### A computational survey of static permittivity, refractive index and mean nearest-neighbour distance in crystals of four elements

Using the unnamed code at the r2SCAN level, I obtained the static permittivity, refractive index and mean nearest-neighbour distance for 6 crystals of four elements, as tabulated below. Note on the mass column: these values follow from the formulas and were not computed.

```
crystal,structure,static relative permittivity,mean atomic mass (u),long-wavelength refractive index,mean nearest-neighbour distance (Å)
Mg2SiSnN4,P2_1,9,31.43,2.2,1.90
Zn2SiSnO6,R3,17,37.35,2.0,1.87
BaYSe2F,P4/mmm,27,80.64,2.2,2.70
Zn3Be2SeS4,R3m,8,42.14,2.3,2.21
BaSrTi2O6,Cm,69,41.67,2.3,2.05
Mg2GeSnO6,R3,10,33.59,1.9,1.95
```

The mean nearest-neighbour distance ranges from 1.87 Å for Zn2SiSnO6 to 2.70 Å for BaYSe2F. I observe a tendency for the mean nearest-neighbour distance to increase along with the mean atomic mass, with some exceptions. Compare Zn2SiSnO6 and Mg2SiSnN4. The mean atomic mass of Zn2SiSnO6 is higher (37.35 u against 31.43 u), but its mean nearest-neighbour distance is smaller (1.87 Å against 1.90 Å), contrary to the tendency.